## The maximum zone-centre phonon frequency without LO shift and minimum direct gap of crystals that contain sulfur from calculation

The calculations used r2SCAN+rVV10 as implemented in VASP. They were carried out for 10 crystals that contain sulfur. The table gives the resulting maximum zone-centre phonon frequency without LO shift and minimum direct gap.

```
crystal,structure,"max. phonon at Γ, no LO shift (cm⁻¹)",minimum direct gap (eV)
GaIn3Se3S,P3m1,280.6,0.90
Sn2SeS,Pmn2_1,263.3,1.19
HgPbS2,R3m,315.9,1.30
Ga3InSe3S,P3m1,322.9,1.24
Hf3Se5S,P3m1,306.7,1.59
HfSnS4,P-3m1,361.3,2.03
W3Te5S,Cm,361.6,1.12
GaInS2,P-3m1,332.2,1.50
SnSeS,P3m1,318.1,1.74
HfPtS4,P2/m,352.0,1.20
```

HfSnS4 has the largest minimum direct gap of the table, 2.03 eV. GaIn3Se3S has the smallest, 0.90 eV. No clear tendency links the maximum zone-centre phonon frequency without LO shift to the minimum direct gap here. The mean minimum direct gap is 1.65 eV for the 3 crystals that contain tin. For the rest it is 1.26 eV.